Calculated mean nearest-neighbour distance, Young's modulus and bulk modulus of crystals of two elements

Each row of the table belongs to one of 7 crystals of two elements and gives mean nearest-neighbour distance, Young's modulus and bulk modulus, calculated with PET-OMat-S in UPET 0.3.1.

```
crystal	mean nearest-neighbour distance (Å)	Young's modulus (GPa)	bulk modulus (GPa)
RbBi2 (cubic Laves)	3.6261	35	30.8
ErSc (WC type)	3.3431	67	42.8
PdRu3 (Cu3Au type)	2.7102	390	264.0
Cu3Rh (R-3m)	2.5660	174	163.8
AlFe (CsCl type)	2.4899	202	166.2
Sn5C3 (Cm)	2.2982	86	67.7
YH3 (ReO3 type)	2.1290	40	36.6
```

The Young's modulus is highest for PdRu3 (390 GPa) and lowest for RbBi2 (35 GPa). Both orders agree completely: by Young's modulus and by bulk modulus, the crystals come in the same sequence.